Entries: 7 crystals of space group P4/mmm that contain platinum. Columns: formation energy, volume per atom, density and density of states near the Fermi level, as calculated with PBE in SIESTA 5.4.2.

<table>
<tr><th>crystal</th><th>formation energy (eV/atom)</th><th>volume per atom (Å³)</th><th>density (g/cm³)</th><th>DOS within 0.2 eV of the Fermi level (states/eV per atom)</th></tr>
<tr><td>MnNi6Pt</td><td>−0.08</td><td>11.85</td><td>10.54</td><td>1.401</td></tr>
<tr><td>Fe4Ni3Pt</td><td>−0.12</td><td>12.05</td><td>10.24</td><td>0.658</td></tr>
<tr><td>Fe3Co2Pt</td><td>−0.12</td><td>12.40</td><td>10.72</td><td>0.668</td></tr>
<tr><td>Ga2NiPt</td><td>−0.39</td><td>14.07</td><td>11.60</td><td>0.464</td></tr>
<tr><td>Ti2CuPt</td><td>−0.47</td><td>15.17</td><td>9.70</td><td>1.178</td></tr>
<tr><td>Ti2AuPt</td><td>−0.63</td><td>16.26</td><td>12.45</td><td>1.280</td></tr>
<tr><td>Ti2AgPt</td><td>−0.41</td><td>16.37</td><td>10.11</td><td>1.314</td></tr>
</table>

Of all entries, MnNi6Pt has the highest formation energy at −0.08 eV/atom, while Ti2AuPt has the lowest at −0.63 eV/atom. Where the formation energy is higher, the volume per atom is smaller in most cases. The comparison between Ti2AgPt and Ti2CuPt breaks the pattern. The formation energy is −0.41 eV/atom for Ti2AgPt and −0.47 eV/atom for Ti2CuPt, but the volume per atom of Ti2AgPt, 16.37 Å³, is larger than the 15.17 Å³ found for Ti2CuPt. PBE tends to give slightly too large volumes. The densities are correspondingly slightly too low.